The table lists the Young's modulus, mean nearest-neighbour distance and bulk modulus of 10 crystals that contain fluorine, calculated with LDA in Quantum ESPRESSO 7.5.

| crystal | Young's modulus (GPa) | mean nearest-neighbour distance (Å) | bulk modulus (GPa) |
|---|---|---|---|
| CsGaF4 (I-4m2) | 30.72 | 1.9694 | 29 |
| RbGaF4 (I-4m2) | 39.10 | 1.9407 | 34 |
| RbF (rock salt) | 43.47 | 2.7312 | 38 |
| NaF (zinc blende) | 16.83 | 2.1585 | 42 |
| NaF (P6_3/mmc) | 38.33 | 2.1996 | 48 |
| Ba2ClF3 (Pn-3m) | 18.49 | 2.7895 | 54 |
| LiF (rock salt) | 150.98 | 1.9512 | 87 |
| Sr2CaF6 (P-3m1) | 102.67 | 2.3651 | 91 |
| CdF2 (fluorite) | 98.49 | 2.2986 | 127 |
| BaGaO2F (P4/mmm) | 222.75 | 2.1270 | 152 |

The mean nearest-neighbour distance ranges from 1.9407 Å for RbGaF4 to 2.7895 Å for Ba2ClF3. Across this table, mean nearest-neighbour distance and bulk modulus vary without a clear connection. Compare CsGaF4 (mean nearest-neighbour distance 1.9694 Å, bulk modulus 29 GPa) with LiF (mean nearest-neighbour distance 1.9512 Å, bulk modulus 87 GPa): close in mean nearest-neighbour distance, clearly apart in bulk modulus.